## Results for crystals that contain carbon: volume per atom and density

The table below lists volume per atom and density for 8 crystals that contain carbon, all calculated with PBEsol in VASP 6.6.1.

```
crystal	volume per atom (Å³)	density (g/cm³)
BaCSNCl (P2_1/m)	22.8	3.36
SiGePbC (Pm)	21.3	6.24
Ge2CN4 (Aea2)	14.8	3.41
Hf5MoC4 (P-3m1)	14.4	11.97
Sn2C3 (R3m)	14.0	6.49
Zr3Hf3C2N4 (Pm)	11.9	10.35
MnCdC2O6 (R-3)	10.7	4.44
SiC2 (P-3m1)	9.1	3.17
```

We could not find any clear link between density and volume per atom in these results. Density is the mean atomic mass divided by the volume per atom. With mass in u and volume in Å³, multiply by 1.6605 to get g/cm³.

These results say nothing about whether each crystal can be made. A few of them exist only on paper.